This table gives calculated density and mean nearest-neighbour distance for 9 crystals of space group P-3m1. The calculations used HSE06 and were run in the unnamed plane-wave code. Unlike the other columns, the mean atomic mass needs no calculation. The formula gives it.

```
crystal     density (g/cm³)  mean atomic mass (u)  mean nearest-neighbour distance (Å)
InAu2Sn                11.6                 156.9                                 2.83
IrRu                   17.9                 146.6                                 2.64
PdRu                   12.3                 103.7                                 2.62
HfCu2P2                 7.9                  73.5                                 2.39
La2O3                   6.6                  65.2                                 2.43
Ba3TiTa2O9              8.0                  64.4                                 2.18
Ba3Ti2TaO9              7.1                  55.5                                 2.16
Al2AsP                  3.9                  40.0                                 2.56
NaLi3C2O6               2.1                  13.7                                 1.63
```

- On the whole, the mean atomic mass and the mean nearest-neighbour distance rise together, though not in every case.
- Compare HfCu2P2 and Al2AsP. The mean atomic mass is 73.5 u for HfCu2P2 and 40.0 u for Al2AsP, so HfCu2P2 has the higher mean atomic mass. Still, its mean nearest-neighbour distance of 2.39 Å is smaller than the 2.56 Å of Al2AsP.
- Of all entries, InAu2Sn has the largest mean nearest-neighbour distance (2.83 Å) and NaLi3C2O6 the smallest mean nearest-neighbour distance (1.63 Å).